### Crystals of space group P-6m2: minimum optical phonon frequency and mean nearest-neighbour distance

We start from a table of 10 crystals of space group P-6m2. For each one it gives the minimum optical phonon frequency and mean nearest-neighbour distance, as calculated with SevenNet-l3i5 in SevenNet 0.13.0.

| crystal | min. optical phonon at Γ (cm⁻¹) | mean nearest-neighbour distance (Å) |
|---|---|---|
| KYMn2O6 | -268.22 | 2.079 |
| Nb2CrN3 | -82.46 | 2.126 |
| YCuSO | -170.83 | 2.162 |
| Zr3Ta2C5 | 23.24 | 2.325 |
| Zn2PF | -91.22 | 2.344 |
| Ni4Si3Ge3 | 68.63 | 2.366 |
| Al3Co2Cu3 | 31.97 | 2.378 |
| Fe5Pd | 43.53 | 2.455 |
| Cu2AuSn | 75.34 | 2.568 |
| Sr2Cd5Ni5 | 32.18 | 2.692 |

As a rule, the mean nearest-neighbour distance and the minimum optical phonon frequency rise together here, although the rule need not hold for every pair. Not every pair follows this. Although Sr2Cd5Ni5 has a larger mean nearest-neighbour distance than Ni4Si3Ge3 (2.692 Å against 2.366 Å), its minimum optical phonon frequency is lower (32.18 cm⁻¹ against 68.63 cm⁻¹). The mean nearest-neighbour distance is 2.344 Å for Zn2PF and 2.366 Å for Ni4Si3Ge3, nearly the same. The minimum optical phonon frequency, however, is -91.22 cm⁻¹ for the first and 68.63 cm⁻¹ for the second. Of the crystals in the table, Cu2AuSn has the highest minimum optical phonon frequency, 75.34 cm⁻¹, and KYMn2O6 the lowest, -268.22 cm⁻¹. The table reports imaginary phonon frequencies as negative numbers. When such a negative frequency appears, we conclude that the structure, as set up here, is not stable.